## Crystals of space group R-3: net spin moment per atom and band gap on the k-point mesh

The table holds calculated net spin moment per atom and band gap on the k-point mesh for 12 crystals of space group R-3. The method was r2SCAN, and the program was VASP 6.6.1. The atomic positions and cells had already been relaxed with PBE+U. Zero stands for any gap under 0.1 eV.

| crystal | net moment per atom (μB) | gap on the k-point mesh (eV) |
|---|---|---|
| Sr2NiB6O12 | 0.10 | 3.29 |
| NaFeAsO4 | 0.57 | 0.19 |
| SrMn2Sb2O8 | 0.00 | 0.57 |
| MgMnC2O6 | 0.50 | 3.68 |
| Ni6WO12 | 0.32 | 0.00 |
| LuV4Ni3O12 | 0.14 | 0.00 |
| SrV2Mn2O8 | 0.00 | 2.00 |
| BaMn2Fe2O8 | 0.00 | 0.97 |
| Mn7HgO12 | 1.35 | 0.00 |
| MnCoO3 | 0.00 | 0.00 |
| BaCo2As2O8 | 0.46 | 1.24 |
| CoNiCu2F6 | 0.10 | 0.00 |

Compare the band gap on the k-point mesh with the net spin moment per atom. No clear pattern appears. On average, the net spin moment per atom is 0.03 μB for the crystals that contain strontium, of which there are 3. It is 0.38 μB for the rest.